## Crystals of space group Pm that contain phosphorus: formation energy and band gap

Calculations with Quantum ESPRESSO 7.5 at the PBEsol level furnish the formation energy and band gap of the 13 crystals of space group Pm that contain phosphorus collected in the following table.

```json
[
  {"crystal": "In6SbAsP4", "formation energy (eV/atom)": -0.16, "band gap (eV)": 0.000},
  {"crystal": "Ga5InSbAs2P3", "formation energy (eV/atom)": -0.27, "band gap (eV)": 0.232},
  {"crystal": "Ga6SbAsP4", "formation energy (eV/atom)": -0.31, "band gap (eV)": 0.446},
  {"crystal": "AlGa5As3PN2", "formation energy (eV/atom)": -0.20, "band gap (eV)": 0.000},
  {"crystal": "Ga2InBP4", "formation energy (eV/atom)": -0.17, "band gap (eV)": 0.298},
  {"crystal": "Al3Ga4InP8", "formation energy (eV/atom)": -0.43, "band gap (eV)": 1.426},
  {"crystal": "Ga6Sb3AsP2", "formation energy (eV/atom)": -0.19, "band gap (eV)": 0.000},
  {"crystal": "Al6SbAsP4", "formation energy (eV/atom)": -0.44, "band gap (eV)": 0.545},
  {"crystal": "Ag6AsPS8", "formation energy (eV/atom)": -0.14, "band gap (eV)": 0.520},
  {"crystal": "GaAlP2", "formation energy (eV/atom)": -0.49, "band gap (eV)": 1.459},
  {"crystal": "Ga3In3Sb5P", "formation energy (eV/atom)": -0.10, "band gap (eV)": 0.000},
  {"crystal": "GaInP2", "formation energy (eV/atom)": -0.28, "band gap (eV)": 0.816},
  {"crystal": "AlGaInAs2P", "formation energy (eV/atom)": -0.32, "band gap (eV)": 0.634}
]
```

Taken as a whole, the table shows the formation energy decreasing as the band gap increases, albeit not in every case. Compare Ag6AsPS8 with AlGa5As3PN2: the band gap is larger for Ag6AsPS8 (0.520 eV, against 0.000 eV), whereas the formation energy is higher (-0.14 eV/atom, against -0.20 eV/atom). A mean formation energy of -0.38 eV/atom is found for the 5 crystals that contain aluminium, and one of -0.20 eV/atom for the remaining crystals. The formation energy is highest for Ga3In3Sb5P, with -0.10 eV/atom, and lowest for GaAlP2, with -0.49 eV/atom. Down the group, the formation energy increases steadily: Al6SbAsP4 -0.44 eV/atom, Ga6SbAsP4 -0.31 eV/atom, In6SbAsP4 -0.16 eV/atom.